GPAW was used with rSCAN to calculate density, mean nearest-neighbour distance and band gap. The calculations cover 6 crystals of space group P-4m2 that contain selenium. The table below gives the results. Mean atomic masses are taken from the chemical formulas. They are not outputs of the calculations.

```
crystal  mean atomic mass (u)  density (g/cm³)  mean nearest-neighbour distance (Å)  band gap (eV)
Be2SeS                   32.3              3.4                               2.1534           2.96
Zn2SeS                   60.4              4.8                               2.3680           2.17
InCuSe2                  84.1              5.7                               2.4732           0.00
Cd2TeSe                 107.8              5.6                               2.7134           0.88
HgCdSe2                 117.7              6.7                               2.6610           0.18
Hg2SeS                  128.1              7.6                               2.6074           0.00
```

Crystals with a higher mean atomic mass mostly have a larger mean nearest-neighbour distance as well. The tendency does not hold for every pair. For Hg2SeS, the mean atomic mass is higher than for Cd2TeSe (128.1 u and 107.8 u), but the mean nearest-neighbour distance is smaller (2.6074 Å and 2.7134 Å). The mean nearest-neighbour distance ranges from 2.1534 Å for Be2SeS to 2.7134 Å for Cd2TeSe.